## Table of density and effective hole mass for a set of crystals that contain oxygen

Here are 8 crystals that contain oxygen with their density and effective hole mass. Every value was computed with TM, and the runs were done in VASP 6.6.1.

<table>
<tr><th>crystal</th><th>density (g/cm³)</th><th>hole mass (mₑ)</th></tr>
<tr><td>Cu2PbO2 (I4_1/amd)</td><td>8.32</td><td>0.89</td></tr>
<tr><td>La2MgTiO6 (R-3)</td><td>6.11</td><td>1.07</td></tr>
<tr><td>Sr3Ga2O6 (I4/mmm)</td><td>5.48</td><td>1.12</td></tr>
<tr><td>Hf2SiSnO8 (Immm)</td><td>7.79</td><td>1.59</td></tr>
<tr><td>CdSbO3 (R3)</td><td>6.93</td><td>2.08</td></tr>
<tr><td>Cd2BiSbO6 (R3)</td><td>7.90</td><td>2.11</td></tr>
<tr><td>SrMnSeO6 (P312)</td><td>4.64</td><td>2.78</td></tr>
<tr><td>Pb2Bi2O7 (Fd-3m)</td><td>9.59</td><td>4.04</td></tr>
</table>

There is no clear link between the density and the effective hole mass in these results. Among these crystals, Pb2Bi2O7 has the largest effective hole mass, at 4.04 mₑ, while Cu2PbO2 has the smallest effective hole mass, at 0.89 mₑ.

Not every crystal here is known to be makeable. Calculations of this kind can't settle that, and some exist only on paper.